Calculated elastic constant C12 and elastic constant C44 of crystals that contain silicon

We calculate the elastic constant C12 and elastic constant C44 of 11 crystals that contain silicon with PET-OMAD-S, using UPET, and collect the results in the table below.

| crystal | C12 (GPa) | C44 (GPa) |
|---|---|---|
| TaSi2 (P6_422) | 71 | 120 |
| HfSiO4 (I4_1/amd) | 63 | 109 |
| Co4Si3Ge (R3) | 139 | 107 |
| Ta3Si5C8 (P-4) | 155 | 96 |
| SiAs2 (Pa-3) | 55 | 58 |
| SrPt2Si (P6_222) | 96 | 52 |
| CdSiAs2 (I-42d) | 52 | 41 |
| CaSi2 (P6/mmm) | 99 | 38 |
| CuSiP2 (I-42d) | 106 | 22 |
| MgSiAs2 (P3m1) | 46 | 22 |
| NbSi4C5 (P3m1) | 87 | 16 |

The elastic constant C44 does not follow the elastic constant C12 in any clear way across these crystals. The mean elastic constant C12 is 51 GPa among the 3 crystals that contain arsenic and 102 GPa among the others.